Calculated band gap on the k-point mesh, volume per atom and maximum atomic spin moment of crystals of four elements

For 9 crystals of four elements, the band gap on the k-point mesh, volume per atom and maximum atomic spin moment were calculated in VASP at the PBE+U level and are listed in the table. A gap below 0.1 eV counts as zero.

```
crystal       structure  gap on the k-point mesh (eV)  volume per atom (Å³)  max. spin moment of an atom (μB)
CsGdGeSe4    P2_12_12_1                          1.60                  33.0                               6.9
Gd3CuSiS7          P6_3                          1.55                  20.8                               6.9
CsMnFeF6           Imma                          1.44                  17.4                               4.7
Li3V4FeO12           C2                          1.68                  12.1                               4.3
K2Mn2Bi2O7        P-3m1                          0.00                  20.8                               4.0
Na2Li6MnO6       P6_3cm                          1.08                  11.0                               2.9
CsCrAlO4           Imm2                          2.31                  18.5                               1.9
NaV2SbO6           P4mm                          2.21                  13.8                               1.1
Li2Ta2Co2O9       P-3c1                          2.10                  10.0                               0.0
```

Sorting by maximum atomic spin moment roughly sorts by volume per atom too: a larger maximum atomic spin moment mostly goes with a larger volume per atom. An exception appears with Li3V4FeO12, whose maximum atomic spin moment of 4.3 μB exceeds that of CsCrAlO4 (1.9 μB). Its volume per atom, 12.1 Å³, is nevertheless smaller than that of CsCrAlO4, 18.5 Å³. The same happens for CsMnFeF6 compared with K2Mn2Bi2O7. With 4.7 μB against 4.0 μB, CsMnFeF6 has the larger maximum atomic spin moment of the two, while its volume per atom (17.4 Å³) is smaller than that of K2Mn2Bi2O7 (20.8 Å³). The mean maximum atomic spin moment is 2.4 μB for the 6 crystals that contain oxygen and 6.2 μB for all others.